# Computed effective electron mass, effective hole mass and band gap for a set of crystals that contain germanium

Here the effective electron mass, effective hole mass and band gap of 7 crystals that contain germanium are shown. Each value was calculated in GPAW, with GLLB-SC as the method. For the relaxation of the crystal structures, which was done before these calculations, r2SCAN had been used.

| crystal | electron mass (mₑ) | hole mass (mₑ) | band gap (eV) |
|---|---|---|---|
| Mg2SiGeP4 (I-4) | 0.62 | 0.403 | 2.5 |
| Zn4SiGeSn2N8 (P1) | 0.18 | 0.508 | 2.3 |
| GeSnN2 (Ima2) | 0.29 | 0.604 | 1.4 |
| HfGe2N4 (spinel) | 0.82 | 0.843 | 4.1 |
| Hf3Ge3N8 (C2) | 0.55 | 1.040 | 3.5 |
| SiGeO4 (Cmmm) | 0.39 | 1.503 | 5.5 |
| HfSi2GeO8 (P3m1) | 0.73 | 2.645 | 7.4 |

The band gap ranges from 1.4 eV for GeSnN2 to 7.4 eV for HfSi2GeO8. A larger effective hole mass mostly goes with a larger band gap in this table, but not in every case. The trend does not hold everywhere. Compared with Mg2SiGeP4, GeSnN2 has a larger effective hole mass (0.604 mₑ against 0.403 mₑ), but its band gap is smaller (1.4 eV against 2.5 eV). If only the 4 crystals that contain nitrogen are considered, a mean band gap of 2.8 eV is obtained, compared with 5.1 eV for the remaining crystals.